## Crystals of three elements: Poisson's ratio, transverse speed of sound and longitudinal speed of sound

Below are the Poisson's ratio, transverse speed of sound and longitudinal speed of sound of 11 crystals of three elements. They were calculated with rigid-ion Morse. The program was LAMMPS. Unlike the other columns, the mean atomic mass does not come from the calculations. It is read off the formula.

| crystal | structure | mean atomic mass (u) | Poisson's ratio | transverse speed of sound (km/s) | longitudinal speed of sound (km/s) |
|---|---|---|---|---|---|
| BaGeO3 | R-3m | 52 | 0.276 | 3.26 | 5.867 |
| ZnCoO2 | P3m1 | 39 | 0.376 | 2.56 | 5.740 |
| ZnNi3O4 | Pm-3m | 38 | 0.250 | 4.10 | 7.104 |
| BaLi2O2 | I4_1/amd | 37 | 0.323 | 2.29 | 4.486 |
| Mg2SnO4 | Pbam | 33 | 0.278 | 3.92 | 7.061 |
| Ca2ZnO3 | P-3m1 | 32 | 0.318 | 3.50 | 6.777 |
| Si3Sn2O10 | Imm2 | 32 | 0.351 | 2.94 | 6.132 |
| Mg3Co5O8 | P3m1 | 31 | 0.375 | 2.74 | 6.117 |
| MgGeO3 | Pnma | 29 | 0.259 | 4.96 | 8.692 |
| MgTiO3 | R-3 | 24 | 0.293 | 4.57 | 8.454 |
| ScAlO3 | Cm | 24 | 0.317 | 4.43 | 8.546 |

Among these crystals, the transverse speed of sound is highest for MgGeO3 (4.96 km/s). It is lowest for BaLi2O2 (2.29 km/s). The table shows a tendency. The transverse speed of sound mostly grows with the longitudinal speed of sound. Compare Si3Sn2O10 with BaGeO3. The longitudinal speed of sound is higher for Si3Sn2O10 (6.132 km/s against 5.867 km/s). The transverse speed of sound is lower for Si3Sn2O10 (2.94 km/s against 3.26 km/s). This runs against the tendency.